# Table of maximum zone-centre phonon frequency without LO shift, minimum optical phonon frequency and volume per atom for crystals of space group P2

We calculate the maximum zone-centre phonon frequency without LO shift, minimum optical phonon frequency and volume per atom of 10 crystals of space group P2. We use PET-OMat-S and run the calculations in UPET. The table below shows the results. Mean atomic mass is a property of the formula. It is not an output of the calculations.

```
crystal	max. phonon at Γ, no LO shift (cm⁻¹)	mean atomic mass (u)	min. optical phonon at Γ (cm⁻¹)	volume per atom (Å³)
Na6VWO8	733.1	31.3	-270.0	12.22
Na6WPbO8	731.0	41.1	48.7	13.19
Ti2Al5Ag	307.9	42.3	54.1	16.56
Ti2Al5Pt	354.2	53.2	68.9	15.92
MgHgW2O8	829.9	60.0	78.7	12.70
MgCuW2O8	836.2	48.6	100.7	11.43
MgZnW2O8	852.9	48.8	105.8	11.51
HfV2WO8	854.4	49.4	109.3	12.96
HfTi2RuO8	772.8	41.9	109.7	12.44
TiTaNbSi6	394.5	54.5	120.2	14.57
```

Ti2Al5Ag has the largest volume per atom in the table, at 16.56 Å³. MgCuW2O8 has the smallest, at 11.43 Å³. The table shows a trend. The maximum zone-centre phonon frequency without LO shift is usually lower in crystals whose volume per atom is larger. An exception is HfV2WO8 against Na6VWO8. Its volume per atom is larger (12.96 Å³ against 12.22 Å³), yet its maximum zone-centre phonon frequency without LO shift is higher (854.4 cm⁻¹ against 733.1 cm⁻¹). The 7 crystals that contain oxygen have a mean volume per atom of 12.35 Å³. The others have a mean of 15.68 Å³.

A negative entry here does not describe a real negative frequency. It represents an imaginary frequency. When one appears, the structure is not stable in this form.